Calculated minimum direct gaps of crystals that contain niobium

The table lists the minimum direct gaps of 12 crystals that contain niobium, calculated with LDA in GPAW. The geometries come from an earlier relaxation with PBE+D3(BJ). Unlike the other columns, the mean atomic mass is fixed by the formula.

| crystal | minimum direct gap (eV) | mean atomic mass (u) |
|---|---|---|
| NbAlBr2N2 (Pm) | 1.9 | 51 |
| NbCl4 (C2/m) | 0.9 | 47 |
| LiNbSb2O6 (P4mm) | 1.1 | 44 |
| ScNbP2Br2 (Pm) | 0.8 | 60 |
| NbI2O (C2) | 0.6 | 91 |
| NbIBrO (C2) | 0.6 | 79 |
| TaNbH2O6 (R3) | 2.8 | 37 |
| KNbSb2O6 (P4mm) | 1.1 | 47 |
| LuNbP2I2 (Pm) | 1.1 | 97 |
| NaNbSb2O6 (P4mm) | 1.2 | 46 |
| NbSe2Br2 (C2/m) | 0.6 | 82 |
| NbAsO4 (Pmn2_1) | 2.6 | 39 |

The minimum direct gap mostly falls as the mean atomic mass rises: a higher mean atomic mass tends to come with a smaller minimum direct gap. The trend fails for NbAlBr2N2 against LiNbSb2O6. With the higher mean atomic mass (51 u against 44 u), NbAlBr2N2 has the larger minimum direct gap (1.9 eV against 1.1 eV). The 3 crystals that contain iodine average 0.8 eV in minimum direct gap, the others 1.4 eV. Going down the group, the minimum direct gap does not change monotonically: LiNbSb2O6 1.1 eV, NaNbSb2O6 1.2 eV, KNbSb2O6 1.1 eV.